Calculated elastic constant C44, Debye temperature, density and entropy at 298 K of crystals of three elements

The table below holds the elastic constant C44, Debye temperature, density and entropy at 298 K of 15 crystals of three elements. All values were calculated with PBEsol in VASP.

```
crystal,C44 (GPa),elastic Debye temperature (K),density (g/cm³),entropy at 298 K (J/(K·mol of atoms))
IrSbTe (P2_13),73.40,326,11.17,34
TaAlNi2 (Heusler),93.82,345,10.42,34
Hf3AlB8 (P6/mmm),211.40,733,9.52,14
YInPd2 (Heusler),44.18,244,9.23,44
Zr2TaC3 (I4/mmm),179.23,670,9.15,18
LaAgSb2 (P4/nmm),39.29,238,7.98,44
ScPdSb (half-Heusler),60.40,321,7.28,34
Sc2InN3 (P-3m1),102.39,672,5.86,19
In4BiP3 (P-43m),32.60,232,5.61,37
LiInSe2 (R-3m),25.13,280,5.50,38
AlCuTe2 (I-42d),34.01,242,5.33,38
Li2HgI4 (P-42m),8.27,105,4.86,49
LiIO3 (P6_3),23.50,342,4.72,22
AlB2As3 (I-4m2),83.23,524,4.60,20
AlIn3P4 (P-43m),46.23,330,4.28,29
```

A higher entropy at 298 K mostly goes with a lower Debye temperature. A counterexample is YInPd2, whose entropy at 298 K of 44 J/(K·mol of atoms) is higher than the 37 J/(K·mol of atoms) of In4BiP3, while its Debye temperature, 244 K, is higher than the 232 K found for In4BiP3. No crystal in the table exceeds the entropy at 298 K of Li2HgI4 (49 J/(K·mol of atoms)), and none falls below that of Hf3AlB8 (14 J/(K·mol of atoms)).